Calculation of net spin moment per atom and volume per atom for crystals that contain zirconium

The net spin moment per atom and volume per atom of 19 crystals that contain zirconium have been calculated with PBE, using VASP. The results are collected in the following table. The mean atomic mass is included for reference and follows from the formula rather than from the calculations.

| crystal | net moment per atom (μB) | mean atomic mass (u) | volume per atom (Å³) |
|---|---|---|---|
| Zr2Mn3Fe9As7 (P-6) | 0.82 | 65 | 13.48 |
| Zr3ZnNi2 (Fd-3m) | 0.00 | 76 | 17.02 |
| Zr6Fe16Si6Ge (Fm-3m) | 0.20 | 58 | 13.03 |
| Zr4Co3As6P2 (P-4m2) | 0.11 | 70 | 16.77 |
| Zr2CrFe3 (Amm2) | 0.68 | 67 | 14.50 |
| Zr4In5Ni2 (P2/m) | 0.00 | 96 | 20.62 |
| Zr2BeCo5C2 (P4/mbm) | 0.00 | 51 | 10.85 |
| ZrFeGe2 (Immm) | 0.33 | 73 | 15.68 |
| ZrHfCr2N4 (Cmmm) | 0.73 | 54 | 10.76 |
| Zr2VIn2 (P4/mbm) | 0.00 | 93 | 21.96 |
| ZrCrCo2 (P6_3mc) | 0.57 | 65 | 13.65 |
| Zr2CoAsP (P6_3/mmc) | 0.10 | 69 | 16.78 |
| Zr3Ni4Si6 (I4/mmm) | 0.00 | 52 | 14.68 |
| Zr3TiFe8 (R3m) | 1.01 | 64 | 14.08 |
| Zr6Be15Ni8 (Fm-3m) | 0.00 | 40 | 11.57 |
| La2ZrCo10Ni6 (R3m) | 0.76 | 69 | 13.51 |
| Zr9Cr4Ni (P6_3/mmc) | 0.04 | 78 | 18.79 |
| ZrCo3B2 (R-3m) | 0.00 | 48 | 10.23 |
| Zr2NiSi4 (Cmcm) | 0.00 | 50 | 15.92 |

The smallest volume per atom was calculated for ZrCo3B2 and the largest for Zr2VIn2, with values of 10.23 Å³ and 21.96 Å³ respectively. Crystals with a higher mean atomic mass tend to have a larger volume per atom as well. An exception is found in Zr2Mn3Fe9As7 and Zr2NiSi4: the mean atomic mass of Zr2Mn3Fe9As7 is higher (65 u against 50 u), yet its volume per atom is smaller (13.48 Å³ against 15.92 Å³). The mean atomic mass of Zr2BeCo5C2, 51 u, is close to that of Zr2NiSi4, 50 u. The volume per atom, however, is 10.85 Å³ for Zr2BeCo5C2 and 15.92 Å³ for Zr2NiSi4.